## Vanadium-doped crystals: change in volume per atom, distance to the site's neighbours and substitution energy

For each of 9 vanadium-doped crystals, the table shows the change in volume per atom, distance to the site's neighbours and substitution energy. These are calculated values (PET-MAD-S 1.6, UPET 0.3.1).

| crystal | crystal structure | defect | change in volume (%) | mean distance to neighbours (Å) | substitution energy (eV) |
|---|---|---|---|---|---|
| OsO2 | P4_2/mnm | V-doped, cell of 24 atoms | -0.90 | 1.9356 | -4.05 |
| TiMoN2 | P6_3/mmc | V-doped, cell of 32 atoms | -0.75 | 2.1257 | -1.21 |
| ReMoO6 | P4mm | V-doped, cell of 32 atoms | 0.01 | 1.9037 | -0.75 |
| W2MoSi4Ge2 | Fmm2 | V-doped, cell of 27 atoms | -0.74 | 2.6027 | -0.34 |
| Nb | bcc | V-doped, cell of 32 atoms | -0.79 | 2.8231 | 0.15 |
| TaMoN | P4/nmm | V-doped, cell of 24 atoms | -1.25 | 2.1925 | 0.31 |
| ZrHfTiN3 | P3m1 | V-doped, cell of 24 atoms | -2.13 | 2.1936 | 1.65 |
| ZrTaN2 | P-6m2 | V-doped, cell of 36 atoms | -1.26 | 2.2200 | 1.70 |
| HfNbO4 | P-4m2 | V-doped, cell of 24 atoms | -1.71 | 1.8738 | 3.87 |

Crystals with a larger change in volume per atom tend to have a lower substitution energy. V-doped W2MoSi4Ge2 and V-doped OsO2 run the other way. The change in volume per atom of V-doped W2MoSi4Ge2, at -0.74 %, is larger than the -0.90 % of V-doped OsO2, yet the substitution energy of V-doped W2MoSi4Ge2 is higher, at -0.34 eV against -4.05 eV. Defect energies refer to neutral defects, with atoms exchanged with the pure elements.